**Computed band gap, density and volume per atom across crystals that contain oxygen**

Listed are 8 crystals that contain oxygen together with their band gap, density and volume per atom. The numbers come from calculations with r2SCAN+rVV10, run in the unnamed plane-wave code. Unlike the other columns, the mean atomic mass comes from the formula alone and needs no calculation.

| crystal | structure | band gap (eV) | mean atomic mass (u) | density (g/cm³) | volume per atom (Å³) |
|---|---|---|---|---|---|
| LaSnO | P4/nmm | 0.000 | 91.2 | 6.6 | 23.101 |
| ZnFeC2O6 | R-3 | 0.000 | 24.1 | 4.3 | 9.353 |
| Pt4SeS3O4 | P3m1 | 0.729 | 85.0 | 9.8 | 14.412 |
| Lu2Ge2O5 | P-3m1 | 0.779 | 63.9 | 7.6 | 13.918 |
| Bi2SeO2 | I4/mmm | 0.864 | 105.8 | 9.6 | 18.335 |
| PbBiClO2 | Cmcm | 2.463 | 96.7 | 8.3 | 19.257 |
| TiZn2SnO6 | R3 | 3.184 | 39.3 | 6.1 | 10.774 |
| Lu4ScAl2GaO12 | R3 | 4.314 | 53.0 | 7.7 | 11.398 |

- The largest volume per atom in the table belongs to LaSnO, at 23.101 Å³. At the other end, ZnFeC2O6 has the smallest volume per atom, at 9.353 Å³.
- As a rough rule in this set, the higher the mean atomic mass, the larger the volume per atom, with some pairs breaking the pattern.
- The trend does not hold for Bi2SeO2 compared with LaSnO. Although Bi2SeO2 has the higher mean atomic mass, 105.8 u against 91.2 u, its volume per atom of 18.335 Å³ is smaller than the 23.101 Å³ of LaSnO.